## Minimum direct gaps of crystals that contain potassium

For 7 crystals that contain potassium, we calculated the minimum direct gaps with WC, using Quantum ESPRESSO. The results are collected in the table below. All structures were first relaxed with r2SCAN and then used as they were. Unlike the other columns, the mean atomic mass is simply worked out from the formula.

| crystal | mean atomic mass (u) | minimum direct gap (eV) |
|---|---|---|
| KBe2BO3F2 (R32) | 17 | 6.382 |
| KBe2BCl2O3 (R32) | 21 | 5.742 |
| KAlMo2O8 (P-3m1) | 32 | 3.944 |
| KScZr2O6 (Amm2) | 36 | 3.716 |
| KNO3 (R3m) | 20 | 3.047 |
| KScSn2O6 (Amm2) | 42 | 2.078 |
| K2Zn6O7 (P4_2/mnm) | 39 | 0.786 |

As a rule, the mean atomic mass tends to be lower where the minimum direct gap is larger. An example that does not fit is KAlMo2O8, whose minimum direct gap (3.944 eV) is larger than that of KNO3 (3.047 eV), although its mean atomic mass (32 u) is higher than that of KNO3 (20 u). At the top of the range in minimum direct gap sits KBe2BO3F2 with 6.382 eV, and at the bottom K2Zn6O7 with 0.786 eV.